Band gap on the k-point mesh, formation energy and maximum atomic spin moment in a set of crystals of space group I4/mmm

Below are the band gap on the k-point mesh, formation energy and maximum atomic spin moment of 8 crystals of space group I4/mmm. They were calculated with PBE+U. The program was VASP 6.6.1. A gap below 0.1 eV counts as zero.

| crystal | gap on the k-point mesh (eV) | formation energy (eV/atom) | max. spin moment of an atom (μB) |
|---|---|---|---|
| BaEu2Rh4Ge16 | 0.00 | −0.39 | 6.7 |
| Sr2Tl2FeO6 | 0.00 | −1.94 | 4.1 |
| CsFe2Ag2F7 | 1.65 | −2.16 | 3.8 |
| Cs2CaV2O7 | 0.38 | −2.42 | 0.0 |
| Ba3Mn2O7 | 0.00 | −2.53 | 3.5 |
| Sr3Mn2O7 | 0.57 | −2.61 | 3.0 |
| Li6NiOF6 | 3.87 | −2.89 | 1.8 |
| SrCaCr2F10 | 1.80 | −3.32 | 2.9 |

Consider the 3 crystals that contain fluorine. Their band gap on the k-point mesh has a mean of 2.44 eV. The other crystals have a mean band gap on the k-point mesh of 0.19 eV. Where the formation energy is higher, the band gap on the k-point mesh is usually smaller. CsFe2Ag2F7 and Ba3Mn2O7 go against this tendency. The formation energy of CsFe2Ag2F7 is higher, at −2.16 eV/atom against −2.53 eV/atom. Yet its band gap on the k-point mesh is larger, at 1.65 eV against 0.00 eV.